The table below lists the minimum direct gap, bulk modulus and shear modulus of 8 crystals of four elements, all calculated with r2SCAN+D3(BJ)-ATM in the unnamed code.

| crystal | structure | minimum direct gap (eV) | bulk modulus (GPa) | shear modulus (GPa) |
|---|---|---|---|---|
| La2YAl3O9 | P-3m1 | 4.0 | 218 | 146 |
| AlBPN | P3m1 | 1.7 | 179 | 127 |
| SrCaHf2O6 | Cmmm | 4.3 | 169 | 106 |
| KLaHf2O6 | P4/mmm | 4.2 | 181 | 100 |
| WMoSe2S2 | P-6m2 | 1.1 | 52 | 37 |
| KBa4P3O | I4/mcm | 1.6 | 35 | 21 |
| KBa4Bi3O | I4/mcm | 1.2 | 27 | 18 |
| SrHgPI | Pmm2 | 1.1 | 26 | 16 |

There is a rough trend that the bulk modulus is higher where the minimum direct gap is larger. The trend breaks for SrCaHf2O6 and La2YAl3O9. SrCaHf2O6 has a minimum direct gap of 4.3 eV and La2YAl3O9 one of 4.0 eV, yet the bulk modulus is 169 GPa for SrCaHf2O6 and 218 GPa for La2YAl3O9, so lower for SrCaHf2O6. Looking at the 5 crystals that contain oxygen, their minimum direct gap averages 3.1 eV. The other crystals average 1.3 eV.